# Films that contain antimony: computed electron affinity and minimum direct gap

Listed below are the electron affinity and minimum direct gap of 6 films that contain antimony. The values were calculated with CP2K at the rev-vdW-DF2 level. All calculations were carried out on structures previously relaxed with PBEsol.

| crystal | crystal structure | film | electron affinity (eV) | minimum direct gap (eV) |
|---|---|---|---|---|
| Al2Ga3Sb4As(010) | Cm | 8.6 Å | 4.0 | 0.884 |
| Al3InSb3As(11-20) | R3m | 8.7 Å | 4.2 | 0.605 |
| Al2SbAs(11-20) | P3m1 | 8.4 Å | 3.8 | 1.356 |
| ZnSnSbAs(11-20) | R3m | 10.6 Å | 4.5 | 0.413 |
| ZnSb2O6(100) | P4_2/mnm | 7.0 Å | 6.9 | 1.544 |
| GeSnSb2Te3Se2(010) | Cm | 11.8 Å | 4.1 | 0.593 |

Among the crystals listed, ZnSb2O6(100) exhibits the largest minimum direct gap, at 1.544 eV, while ZnSnSbAs(11-20) exhibits the smallest, at 0.413 eV. For the crystals considered here, minimum direct gap and electron affinity vary largely independently of each other.